# Calculated elastic constant C44, formation energy and Debye temperature of crystals that contain tungsten

Below are 10 crystals that contain tungsten with their elastic constant C44, formation energy and Debye temperature, as calculated in the unnamed plane-wave code with r2SCAN.

| crystal | structure | C44 (GPa) | formation energy (eV/atom) | elastic Debye temperature (K) |
|---|---|---|---|---|
| Ti2TaW | Heusler | 42.37 | 0.13 | 216.23 |
| RuWGe2 | Heusler | 17.84 | 0.27 | 228.96 |
| Nb3W5 | R32 | 116.36 | 0.09 | 292.77 |
| TaW3 | P4_2/mmc | 73.68 | 0.07 | 320.63 |
| Re2W3 | R-3m | 164.18 | 0.05 | 391.63 |
| SrMnWO6 | P312 | 41.55 | −2.55 | 409.13 |
| Ni4W | I4/m | 157.61 | −0.06 | 436.60 |
| ZrVWC2 | R3m | 128.15 | −0.47 | 556.64 |
| WB | I4_1/amd | 243.45 | −0.38 | 571.08 |
| MgWN2 | P6_3/mmc | 184.58 | −1.08 | 708.83 |

RuWGe2 comes out with the highest formation energy, at 0.27 eV/atom, while SrMnWO6 has the lowest formation energy, at −2.55 eV/atom. On the whole, the formation energy and the Debye temperature move in opposite directions: a higher formation energy tends to come with a lower Debye temperature. WB and SrMnWO6 do not follow this. The formation energy of WB is higher (−0.38 eV/atom versus −2.55 eV/atom), but its Debye temperature of 571.08 K is higher than the 409.13 K of SrMnWO6.